Worked example with crystals of space group P3m1: volume per atom and density

Below you will find 13 crystals of space group P3m1. Their volume per atom and density were calculated with MACE-MPA-0, and MACE 0.3.16 was the program used. Only the mean atomic mass is not calculated here. It is simply derived from the formula of each crystal.

```
crystal      mean atomic mass (u)  volume per atom (Å³)  density (g/cm³)
AlBP2                       24.93                 15.95             2.60
YAl2InN4                    39.21                 13.81             4.71
ZrHfSiO6                    43.75                 10.10             7.20
Si6Ge5C                     45.31                 19.94             3.77
Y2GaN3                      48.26                 16.29             4.92
Al3Ga3As4N2                 51.48                 18.95             4.51
Mg4Te2SeS                   57.93                 29.69             3.24
HfNb2SiC2                   69.40                 13.67             8.43
AlGaInAs3                   72.72                 25.58             4.72
Co5Ru3                      74.73                 12.23            10.15
CoPd                        82.68                 13.41            10.24
Ta2NbVC2                    88.30                 13.27            11.05
AlInBiAs                   106.43                 30.83             5.73
```

Looking down the column, Ta2NbVC2 has the highest density in the table (11.05 g/cm³), while AlBP2 has the lowest (2.60 g/cm³). As a general pattern, the density tends to be higher where the mean atomic mass is higher. Some crystals may not follow it. Exceptions do occur, such as Mg4Te2SeS compared with ZrHfSiO6. With 57.93 u against 43.75 u, Mg4Te2SeS has the higher mean atomic mass, but its density (3.24 g/cm³) is lower than that of ZrHfSiO6 (7.20 g/cm³). How can Mg4Te2SeS be less dense than ZrHfSiO6 when its atoms are heavier? Each atom takes up more room, 29.69 Å³ against 10.10 Å³. Since density is mean atomic mass over volume per atom, that difference in volume is what decides it.